# Calculated outward shift of the neighbours, maximum shift of a host atom and density of states near the Fermi level of point defects in crystals that contain tantalum

The table lists the outward shift of the neighbours, maximum shift of a host atom and density of states near the Fermi level of 8 point defects in crystals that contain tantalum, calculated with PBEsol in VASP 6.6.1.

| crystal | crystal structure | defect | mean outward shift of neighbours (Å) | max. shift of a host atom (Å) | DOS within 0.4 eV of the Fermi level (states/eV per atom) |
|---|---|---|---|---|---|
| Ta | bcc | Ta vacancy, cell of 31 atoms | -0.1 | 0.148 | 1.2 |
| Zr2TaC3 | P-3m1 | Zr-on-Ta antisite, cell of 24 atoms | 0.0 | 0.048 | 0.2 |
| HfTa2C3 | I4/mmm | Ta-on-Hf antisite, cell of 30 atoms | 0.0 | 0.029 | 0.3 |
| HfTaNb2N4 | P3m1 | Ta-on-Hf antisite, cell of 32 atoms | 0.0 | 0.023 | 0.3 |
| Ti2TaNbRu4 | R-3m | Nb-on-Ru antisite (next to 1 Nb, 3 Ta and 4 Ti), cell of 32 atoms | 0.0 | 0.051 | 0.8 |
| LiTa2InN4 | I-4m2 | Li-on-In antisite, cell of 32 atoms | 0.0 | 0.206 | 0.2 |
| TaNb2N3 | Amm2 | Ta vacancy, cell of 29 atoms | 0.1 | 0.151 | 0.2 |
| TaMo3 | R-3m | Ta vacancy, cell of 31 atoms | -0.1 | 0.113 | 0.7 |

The Li-on-In antisite in LiTa2InN4 has the largest maximum shift of a host atom, at 0.206 Å. The Ta-on-Hf antisite in HfTaNb2N4 has the smallest, at 0.023 Å. Knowing the density of states near the Fermi level of a crystal in this table says little about its maximum shift of a host atom.